Using the unnamed code and PBEsol, we calculated the density of states near the Fermi level, mean nearest-neighbour distance and work function for 12 films with (010) faces that contain silicon, and the table shows the results.

| crystal | crystal structure | film | DOS within 0.2 eV of the Fermi level (states/eV per atom) | mean nearest-neighbour distance (Å) | work function (eV) |
|---|---|---|---|---|---|
| Co4SiGe3(010) | Cm | 7.3 Å | 0.85 | 2.2714 | 4.823 |
| LaSi(010) | Pnma | 7.9 Å | 0.78 | 2.7428 | 2.943 |
| TiSiGe(010) | Fdd2 | 4.3 Å | 0.77 | 2.4765 | 4.240 |
| NbW2SiGe5(010) | Cm | 9.3 Å | 0.70 | 2.5929 | 4.344 |
| W3Si4Ge2(010) | C2/m | 6.9 Å | 0.68 | 2.5333 | 4.411 |
| Ti2SiC(010) | Pmc2_1 | 9.4 Å | 0.62 | 2.1742 | 4.296 |
| ZrTiSi4(010) | Amm2 | 9.0 Å | 0.50 | 2.4996 | 4.431 |
| NiPtSi2(010) | – | 12 Å, Pt at the surface | 0.49 | 2.3115 | 4.773 |
| LaPt2SiGe(010) | – | 11 Å, La at the surface | 0.45 | 2.5720 | 4.082 |
| Sc2Pt3Si2(010) | – | 13 Å, Sc at the surface | 0.41 | 2.5227 | 3.712 |
| SiSn2Pb(010) | P2_1/m | 6.7 Å | 0.35 | 2.7027 | 4.479 |
| NiPdSi2(010) | Pmn2_1 | 10.7 Å | 0.34 | 2.3289 | 4.788 |

There is no clear trend linking density of states near the Fermi level and work function among these crystals. Although the density of states near the Fermi level of LaSi(010) (0.78 states/eV per atom) is close to that of TiSiGe(010) (0.77 states/eV per atom), the two differ clearly in work function: 2.943 eV for LaSi(010), 4.240 eV for TiSiGe(010). No crystal in the table exceeds the density of states near the Fermi level of Co4SiGe3(010), at 0.85 states/eV per atom, and none falls below that of NiPdSi2(010), at 0.34 states/eV per atom.